This section looks at 16 crystals of space group Pnnm. For each of them, the Young's modulus, longitudinal speed of sound and Poisson's ratio were calculated with PET-OMAD-S, using UPET 0.3.1.

```
crystal,Young's modulus (GPa),longitudinal speed of sound (km/s),Poisson's ratio
RuAs2,245.14,5.8,0.23
OsS2,284.68,5.9,0.22
FeP2,330.83,8.3,0.20
FeTe2,163.54,4.8,0.24
FeSe2,219.36,5.8,0.21
FeAs2,228.35,5.9,0.23
InSe,44.05,2.9,0.26
RuSe2,194.61,5.4,0.26
RuP2,286.20,7.3,0.24
LiAgS2,42.97,3.8,0.32
InS,50.10,3.3,0.24
MgCl2,50.32,4.9,0.24
CaF2,64.66,6.0,0.34
CaI2,18.98,2.6,0.32
SrCl2,25.56,3.9,0.35
RuSb2,178.87,4.8,0.24
```

Crystals with a higher Young's modulus mostly have a higher longitudinal speed of sound as well, although this is a tendency and not a strict rule. An exception is RuAs2: its Young's modulus is higher than that of CaF2 (245.14 GPa against 64.66 GPa), yet its longitudinal speed of sound is lower (5.8 km/s against 6.0 km/s).

A further exception is InSe. Its Young's modulus is higher than that of SrCl2 (44.05 GPa compared with 25.56 GPa), yet its longitudinal speed of sound (2.9 km/s) is lower than that of SrCl2 (3.9 km/s). The series RuP2 7.3 km/s, RuAs2 5.8 km/s, RuSb2 4.8 km/s changes only one element, which moves down a group of the periodic table. The longitudinal speed of sound decreases at each step.